Computed change in volume per atom, distance to the site's neighbours and maximum atomic spin moment across point defects in crystals that contain antimony

The table lists change in volume per atom, distance to the site's neighbours and maximum atomic spin moment for 6 point defects in crystals that contain antimony, calculated with PBE in the unnamed plane-wave code.

<table>
<tr><th>crystal</th><th>crystal structure</th><th>defect</th><th>change in volume (%)</th><th>mean distance to neighbours (Å)</th><th>max. spin moment of an atom (μB)</th></tr>
<tr><td>GdYSb2</td><td>R-3m</td><td>Zr-doped, cell of 28 atoms</td><td>-1.711</td><td>3.005</td><td>6.95</td></tr>
<tr><td>InFe2Co4Sb</td><td>R-3m</td><td>Hg-doped, cell of 32 atoms</td><td>0.060</td><td>2.776</td><td>2.96</td></tr>
<tr><td>FeMoSbP</td><td>Pm</td><td>25% W</td><td>-0.118</td><td>2.691</td><td>1.06</td></tr>
<tr><td>FeSb3</td><td>Im-3</td><td>Bi-doped, cell of 32 atoms</td><td>0.600</td><td>2.620</td><td>1.01</td></tr>
<tr><td>SrLiSbS3</td><td>P2_1/c</td><td>Co-doped, cell of 24 atoms</td><td>-1.798</td><td>2.349</td><td>1.71</td></tr>
<tr><td>CaSb2O6</td><td>P-31m</td><td>16.7% N</td><td>1.905</td><td>2.094</td><td>0.68</td></tr>
</table>

Of all entries, Co-doped SrLiSbS3 shows the smallest change in volume per atom, -1.798 %, and CaSb2O6 with 16.7% N the largest change in volume per atom, 1.905 %. As a rule, where the change in volume per atom is larger, the maximum atomic spin moment is smaller. Exceptions exist, among them Zr-doped GdYSb2 and Co-doped SrLiSbS3. The change in volume per atom of Zr-doped GdYSb2 is larger (-1.711 % versus -1.798 %), while its maximum atomic spin moment is larger (6.95 μB versus 1.71 μB).